The table below collects the calculated volume per atom and linear thermal expansion coefficient at 300 K of 6 crystals of space group Fm-3m, obtained with PBEsol in Quantum ESPRESSO 7.5.

```
crystal  volume per atom (Å³)  linear thermal expansion at 300 K (×10⁻⁶/K)
NbW3                    16.02                                            4
Nb3W                    16.88                                            6
KW3                     17.22                                           10
Ta3Au                   17.31                                            7
Cu6AuPd                 12.45                                           13
Nb3Mo                   16.79                                            7
```

Between Cu6AuPd and Ta3Au lies the full spread in volume per atom, from 12.45 Å³ to 17.31 Å³. Across these crystals, the volume per atom does not follow the linear thermal expansion coefficient at 300 K in any evident way.